Here we look at 9 crystals that contain germanium. For each one, the elastic constant C44, volume per atom and Poisson's ratio were computed with PET-OMat-S, using UPET, and the results are collected in the table.

<table>
<tr><th>crystal</th><th>structure</th><th>C44 (GPa)</th><th>volume per atom (Å³)</th><th>Poisson's ratio</th></tr>
<tr><td>GeSnO4</td><td>F-43m</td><td>28</td><td>25.096</td><td>0.409</td></tr>
<tr><td>NiIrRuGe</td><td>P4mm</td><td>80</td><td>13.404</td><td>0.373</td></tr>
<tr><td>CoPd3Si2Ge2</td><td>P4mm</td><td>65</td><td>14.472</td><td>0.340</td></tr>
<tr><td>CdGeSbN</td><td>P3m1</td><td>11</td><td>22.911</td><td>0.326</td></tr>
<tr><td>BaCuGe3</td><td>I4mm</td><td>39</td><td>21.838</td><td>0.292</td></tr>
<tr><td>TiMnRhGe</td><td>F-43m</td><td>98</td><td>13.388</td><td>0.271</td></tr>
<tr><td>ZnGeN2</td><td>R3m</td><td>69</td><td>11.949</td><td>0.268</td></tr>
<tr><td>ZrNiGe</td><td>P6_3mc</td><td>97</td><td>16.078</td><td>0.255</td></tr>
<tr><td>SiGe5N8</td><td>R-3m</td><td>152</td><td>9.909</td><td>0.175</td></tr>
</table>

Sort the rows by Poisson's ratio and the elastic constant C44 mostly drops as you go, so a higher Poisson's ratio usually means a lower elastic constant C44. Not every pair follows this rule. NiIrRuGe has a higher Poisson's ratio than BaCuGe3 (0.373 against 0.292), yet its elastic constant C44 is higher: 80 GPa against 39 GPa. The 3 crystals that contain nitrogen have a mean Poisson's ratio of 0.256. For the others the mean is 0.323.